### Crystals that contain silicon: volume per atom and density

Using MACE-MPA-0 in MACE 0.3.16, volume per atom and density were calculated for 7 crystals that contain silicon, and the table gives the results. Only the formula is needed for the mean atomic mass, so this column is not a calculated result.

```
crystal     structure  volume per atom (Å³)  density (g/cm³)  mean atomic mass (u)
SiCO4          P4/nbm                  7.02              4.1                    17
Mn2RuSi         F-43m                 12.10              8.2                    60
W2SiC            Pmm2                 13.27             12.8                   102
CaZrNi6Si4     P6/mmm                 13.62              6.1                    50
Ti2Si3Ge         Amm2                 14.59              4.8                    42
Si5Ge            P2/m                 20.86              2.8                    36
Zr2SiGeS8        Pmmm                 21.46              3.5                    45
```

On the whole, the crystals with a higher density are also those with a higher mean atomic mass, with some exceptions. Against the trend, the mean atomic mass of SiCO4 (17 u) is lower than that of Si5Ge (36 u), even though the density of SiCO4 is higher, 4.1 g/cm³ against 2.8 g/cm³. Although its atoms are heavier, Si5Ge is the less dense of the two because they take up more room: a volume per atom of 20.86 Å³ against 7.02 Å³ for SiCO4. Density is the mean atomic mass divided by the volume per atom, so the extra room outweighs the extra mass. A mean density of 3.7 g/cm³ belongs to the 3 crystals that contain germanium. For the remaining crystals it is 7.8 g/cm³.